A comparison of defect formation energy, outward shift of the neighbours and maximum shift of a host atom across point defects in crystals that contain magnesium

This table collects calculated defect formation energy, outward shift of the neighbours and maximum shift of a host atom for 14 point defects in crystals that contain magnesium. The calculations were carried out in UPET with PET-OMAD-S.

| crystal | crystal structure | defect | defect formation energy (eV) | mean outward shift of neighbours (Å) | max. shift of a host atom (Å) |
|---|---|---|---|---|---|
| Mg3Cd | P6_3/mmc | Cd vacancy, cell of 23 atoms | 1.126 | −0.007 | 0.04 |
| K2Mg3Ga3 | R3m | Mg vacancy (next to 4 Ga, 4 K and 6 Mg), cell of 31 atoms | −0.067 | 0.005 | 0.53 |
| CaMgHf2P4 | P4/mmm | Ca-on-Mg antisite, cell of 64 atoms | −1.155 | 0.075 | 0.08 |
| MgCd3S4 | Amm2 | S vacancy (next to 4 Cd), cell of 31 atoms | 2.601 | −0.403 | 0.55 |
| MgAgSb | P4/nmm | Ag vacancy, cell of 23 atoms | 0.345 | 0.000 | 0.13 |
| MgSnN2 | P-6m2 | N vacancy (next to 2 Mg and 3 Sn), cell of 31 atoms | 0.770 | −0.009 | 0.07 |
| Mg6CuSb | Amm2 | Cu vacancy, cell of 31 atoms | 0.177 | 0.030 | 0.13 |
| Mg4TeSe3 | P3m1 | Te vacancy, cell of 31 atoms | 2.846 | −0.057 | 1.00 |
| Mg6SeS5 | P3m1 | S vacancy (site 2 of 5), cell of 35 atoms | 4.239 | −0.158 | 0.24 |
| Mg14GaMo | Amm2 | Mg vacancy (site 4 of 7), cell of 31 atoms | 0.836 | −0.025 | 0.13 |
| Li2Mg3Au | P-3m1 | Mg vacancy (8-fold site), cell of 35 atoms | 0.975 | −0.407 | 0.55 |
| MgPd5P | P4/mmm | Mg-on-P antisite, cell of 28 atoms | 2.226 | 0.094 | 0.09 |
| MgZn2Cd2S5 | R3m | Zn-on-Cd antisite (site 2 of 2), cell of 30 atoms | −0.439 | −0.159 | 0.16 |
| MgCdS2 | P3m1 | S vacancy (next to 1 Cd and 3 Mg), cell of 35 atoms | 3.501 | −0.258 | 0.82 |

Looking at the outward shift of the neighbours, the two ends of the range are the Mg-on-P antisite in MgPd5P at 0.094 Å and the Mg vacancy in Li2Mg3Au at −0.407 Å. In most cases a larger maximum shift of a host atom goes with a smaller outward shift of the neighbours. One exception concerns the Mg vacancy in K2Mg3Ga3 and the Mg vacancy in Mg14GaMo. The maximum shift of a host atom is larger for the Mg vacancy in K2Mg3Ga3 (0.53 Å) than for the Mg vacancy in Mg14GaMo (0.13 Å), while the outward shift of the neighbours of the Mg vacancy in K2Mg3Ga3, at 0.005 Å, is larger than that of the Mg vacancy in Mg14GaMo, at −0.025 Å. Another case that does not fit is the Cu vacancy in Mg6CuSb against the N vacancy in MgSnN2. Although the Cu vacancy in Mg6CuSb has the larger maximum shift of a host atom, at 0.13 Å rather than 0.07 Å, its outward shift of the neighbours of 0.030 Å is larger than the −0.009 Å calculated for the N vacancy in MgSnN2. If the table is split into the 4 crystals that contain sulfur and the remainder, the mean outward shift of the neighbours is −0.244 Å for the first group and −0.030 Å for the second. Each defect is neutral, and its energy is calculated for atoms exchanged with the pure elements.